### Computed distance to the site's neighbours and change in volume per atom of selected point defects in crystals that contain arsenic

For 8 point defects in crystals that contain arsenic, the distance to the site's neighbours and change in volume per atom were calculated with PBE, using Quantum ESPRESSO, and are summarised in the table.

| crystal | crystal structure | defect | mean distance to neighbours (Å) | change in volume (%) |
|---|---|---|---|---|
| FeAs2 | Pnnm | 12.5% P | 2.337 | -2.11 |
| AlGa3InAs5 | Imm2 | 20% Si | 2.471 | -0.98 |
| In3BAs4 | Pm | 16.7% Fe | 2.494 | -5.19 |
| Ga3In3As4P2 | C222 | Si-doped, cell of 24 atoms | 2.508 | 0.43 |
| Al2Ga2AsP3 | Amm2 | 25% Cd | 2.519 | 2.67 |
| In4As3P | P-43m | Ge-doped, cell of 32 atoms | 2.633 | 0.06 |
| InAs | I-4m2 | 25% Cd, −3% biaxial strain in the (001) plane | 2.646 | 0.85 |
| In7As2P5 | R3m | 20% Sn | 2.866 | 4.54 |

A larger distance to the site's neighbours mostly goes with a larger change in volume per atom. The tendency does not hold for In3BAs4 with 16.7% Fe compared with FeAs2 with 12.5% P. With distance to the site's neighbours values of 2.494 Å and 2.337 Å, their changes in volume per atom are -5.19 % and -2.11 %, so the change in volume per atom of In3BAs4 with 16.7% Fe is smaller. If the table is divided, the 4 crystals that contain phosphorus give a mean distance to the site's neighbours of 2.631 Å, and the others give 2.487 Å.